The table below lists the band gap, electron affinity and ionisation energy of 17 films with (100) faces, all calculated with PBE in SIESTA. It should be borne in mind that the atomic positions and cell shapes come from a prior relaxation with PBEsol.

```
crystal,crystal structure,film,band gap (eV),electron affinity (eV),ionisation energy (eV)
LiBeAs(100),P4/nmm,3.7 Å,1.80,2.16,4.0
Ga3SbAs2(100),Imm2,6.2 Å,0.15,4.58,4.7
SiGe(100),Imm2,"3.9 Å, H-capped",2.17,2.80,5.0
GaIn4P5(100),Imm2,8.2 Å,1.33,3.78,5.1
AlGa4N5(100),I-4,3.5 Å,1.06,4.07,5.1
Al2Ga3As2P3(100),Imm2,7.8 Å,1.14,4.02,5.2
Cs5Br4Cl(100),I4/m,16.9 Å,4.38,0.78,5.2
LaScO3(100),Pnma,5.8 Å,3.62,1.55,5.2
SrHfO3(100),I4/mcm,11.4 Å,4.10,1.60,5.7
LiGaSeS(100),Pmn2_1,7.8 Å,2.27,3.49,5.8
TaNbO5(100),Pmn2_1,5.8 Å,2.17,3.81,6.0
TiCdCu2S4(100),I-42m,8.2 Å,0.56,5.51,6.1
Sc2O3(100),C2/m,5.6 Å,3.84,2.33,6.2
AlGaO3(100),C2/m,5.8 Å,3.11,3.73,6.8
GeSnO4(100),Pmn2_1,6.1 Å,1.29,6.12,7.4
HfO2(100),rutile,9.6 Å,4.24,3.35,7.6
GaPO4(100),I-4,7.4 Å,3.23,5.26,8.5
```

Looking down the band gap column, the values run from 0.15 eV for Ga3SbAs2(100) up to 4.38 eV for Cs5Br4Cl(100). Crystals with a larger band gap tend, on the whole, to have a smaller electron affinity. This does not hold for every pair. Although the band gap of GaPO4(100) (3.23 eV) is larger than that of LiBeAs(100) (1.80 eV), the electron affinity of GaPO4(100) is larger: 5.26 eV against 2.16 eV. Of the crystals listed, 3 contain arsenic. Their mean band gap is 1.03 eV, against 2.67 eV for the others.